# Calculated density of states near the Fermi level and formation energy for crystals that contain hafnium

This table gives calculated density of states near the Fermi level and formation energy for 15 crystals that contain hafnium. All values come from optB88-vdW calculations that we run in CP2K.

| crystal | DOS within 0.2 eV of the Fermi level (states/eV per atom) | formation energy (eV/atom) |
|---|---|---|
| HfSi (Cmmm) | 0.4 | -0.4475 |
| HfTaSe2S2 (Pm) | 0.4 | -1.3465 |
| HfWCN (P4/mmm) | 0.5 | -0.7762 |
| HfW3Si5 (Cm) | 0.4 | -0.0897 |
| HfWSe4 (Cm) | 0.6 | -0.8059 |
| Hf5Se4 (I4/m) | 0.5 | -0.9799 |
| HfW2CN2 (P3m1) | 0.4 | -0.6333 |
| HfTi2CN2 (I4/mmm) | 0.4 | -1.7004 |
| HfMoTeSe3 (P3m1) | 0.3 | -0.7328 |
| HfMoS4 (Cm) | 0.6 | -1.2590 |
| HfTiWSi6 (P2) | 0.3 | -0.3051 |
| ZrHfSi2Ge2 (C2) | 0.3 | -0.4094 |
| HfTiSi2Ge2 (C2) | 0.4 | -0.3337 |
| HfNbSiC (R3m) | 0.7 | -0.5914 |
| ZrHfMo2Si4 (Pmm2) | 0.7 | -0.2396 |

HfW3Si5 has the highest formation energy in the table (-0.0897 eV/atom), and HfTi2CN2 has the lowest formation energy (-1.7004 eV/atom). In this table, the formation energy and the density of states near the Fermi level show no clear relation. Averaged over the 7 crystals that contain silicon, the formation energy is -0.3452 eV/atom. For the remaining crystals, the mean is -1.0292 eV/atom.